**Band gap, ionisation energy and electron affinity: values for films with (11-20) faces**

For each of 10 films with (11-20) faces, the table records the band gap, ionisation energy and electron affinity as calculated with PBEsol+D3(BJ) in SIESTA. Structural relaxation had been carried out earlier with r2SCAN.

| crystal | crystal structure | film | band gap (eV) | ionisation energy (eV) | electron affinity (eV) |
|---|---|---|---|---|---|
| MgSiO3(11-20) | R3c | 9.7 Å | 3.54 | 6.412 | 2.87 |
| KIO3(11-20) | R3m | 9.2 Å | 3.01 | 6.061 | 3.05 |
| ZnSiO3(11-20) | R3m | 11.0 Å | 2.85 | 6.827 | 3.98 |
| InCdSbS(11-20) | R3m | 4.4 Å | 2.13 | 5.292 | 3.16 |
| AlIn2P2N(11-20) | P3m1 | 3.8 Å | 1.92 | 5.477 | 3.56 |
| Cd4HgS5(11-20) | R3m | 6.2 Å | 1.75 | 5.667 | 3.92 |
| Ge(11-20) | P6_3/mmc | 8.0 Å, H-capped | 1.58 | 4.541 | 2.96 |
| GaInS3(11-20) | R3c | 9.5 Å | 1.08 | 6.263 | 5.18 |
| Al3GaP2N2(11-20) | P3m1 | 8.7 Å | 1.00 | 5.006 | 4.01 |
| In5Sb2AsP2(11-20) | R3m | 8.7 Å | 0.97 | 4.810 | 3.84 |

No crystal in the table exceeds the band gap of MgSiO3(11-20), which is 3.54 eV, and none falls below that of In5Sb2AsP2(11-20), which is 0.97 eV. There is a general tendency for the band gap to be larger in crystals with a higher ionisation energy.

The tendency does not hold for GaInS3(11-20) and InCdSbS(11-20). With an ionisation energy of 6.263 eV, GaInS3(11-20) exceeds InCdSbS(11-20) (5.292 eV), while its band gap of 1.08 eV is smaller than the 2.13 eV of InCdSbS(11-20). Crystals that contain oxygen, 3 in number, show a mean band gap of 3.13 eV, compared with 1.49 eV for the rest.